We calculated the lattice parameters a of 10 crystals of the CsCl type with BLYP+D3(BJ) in VASP, and the table collects the results. Unlike the other columns, the mean atomic mass comes directly from the formula, not from the calculations.

| crystal | mean atomic mass (u) | a (Å) |
|---|---|---|
| AlRu | 64.0 | 2.97 |
| NaCl | 29.2 | 3.40 |
| LiF | 13.0 | 2.48 |
| CuPd | 85.0 | 2.97 |
| KI | 83.0 | 4.21 |
| LaIn | 126.9 | 3.91 |
| AlFe | 41.4 | 2.83 |
| PbTe | 167.4 | 4.08 |
| BiS | 120.5 | 3.58 |
| AlCu | 45.3 | 2.91 |

Comparing any two crystals, the one with the higher mean atomic mass usually has the larger lattice parameter a too. LaIn and KI go against this tendency: LaIn has the higher mean atomic mass (126.9 u against 83.0 u), yet its lattice parameter a, 3.91 Å, is smaller than that of KI, 4.21 Å.